### Crystals that contain caesium: mean nearest-neighbour distance, net spin moment per atom and band gap

The table below gives the mean nearest-neighbour distance, net spin moment per atom and band gap of 9 crystals that contain caesium, which I calculated with r2SCAN in VASP. I did not calculate the mean atomic mass. It follows from the chemical formula.

```
crystal	structure	mean atomic mass (u)	mean nearest-neighbour distance (Å)	net moment per atom (μB)	band gap (eV)
CsMoF3	cubic perovskite	57.2	2.437	0.80	0.00
Cs2V2I3Br3	P-6m2	98.8	2.989	0.60	1.64
Cs2V2I3Br3	P-3m1	98.8	2.991	0.60	1.50
Cs3MnBr5	I4/mcm	94.8	3.015	0.56	3.81
CsLaTaFeO6	F-43m	60.5	2.176	0.50	1.09
Cs3CoBr5	I4/mcm	95.2	2.957	0.33	2.02
Cs2MoBr6	Fm-3m	93.5	2.838	0.22	0.00
Cs3CuF5	P4/mbm	61.9	2.368	0.11	2.36
CsMnBi	P4/nmm	132.3	3.212	0.00	0.88
```

Of all entries, CsMoF3 shows the largest net spin moment per atom (0.80 μB) and CsMnBi the smallest (0.00 μB). Sorting by net spin moment per atom does not bring the mean atomic mass into any clear order.